### The minimum direct gap, formation energy and density of crystals that contain indium

We calculated the minimum direct gap, formation energy and density of 16 crystals that contain indium with PBEsol in VASP, and the results are listed below. Unlike the other columns, the mean atomic mass needs no calculation: it comes straight from the formula.

| crystal | minimum direct gap (eV) | formation energy (eV/atom) | mean atomic mass (u) | density (g/cm³) |
|---|---|---|---|---|
| GaIn2BP4 (Pm) | 0.3 | -0.0935 | 54.3 | 4.508 |
| AlGaInSb3 (Cm) | 0.3 | -0.0944 | 96.1 | 5.197 |
| Al2In4Sb2AsP3 (Cm) | 0.2 | -0.2062 | 77.1 | 4.794 |
| AlIn3As3P (R3m) | 0.2 | -0.2510 | 78.4 | 4.984 |
| Al2InBP4 (Pmm2) | 0.5 | -0.2943 | 37.9 | 3.333 |
| Al3In3As4P2 (Cm) | 0.9 | -0.3163 | 65.6 | 4.443 |
| AlGa4InP6 (P3m1) | 1.0 | -0.3794 | 50.5 | 3.997 |
| Al2InP3 (I-4m2) | 1.7 | -0.4379 | 43.6 | 3.296 |
| In2CdSe4 (I-4) | 0.9 | -0.5349 | 94.0 | 5.531 |
| Al3In5N8 (P1) | 0.8 | -0.5456 | 47.9 | 5.951 |
| ZnIn2Se4 (I-4) | 0.9 | -0.5602 | 87.3 | 5.466 |
| LaInTeSe (R3m) | 1.4 | -1.1521 | 115.1 | 5.841 |
| Y3InN4 (P4/mmm) | 0.4 | -1.3695 | 54.7 | 6.518 |
| LaSc4InN6 (C2/m) | 1.4 | -1.5013 | 43.1 | 5.667 |
| ScInO3 (I4/mcm) | 1.4 | -2.0446 | 41.6 | 5.480 |
| Ca2TaInO6 (I4/m) | 3.9 | -2.7370 | 47.2 | 6.190 |

The formation energy and the density mostly pull in opposite directions here: a higher formation energy usually comes with a lower density. AlGaInSb3 goes against this: its formation energy is higher than that of Al2InP3 (-0.0944 eV/atom against -0.4379 eV/atom), yet its density is higher (5.197 g/cm³ against 3.296 g/cm³). The density ranges from 3.296 g/cm³ for Al2InP3 up to 6.518 g/cm³ for Y3InN4. Calculations of this kind do not tell us whether all of these crystals can actually be made. Some of them exist only on paper.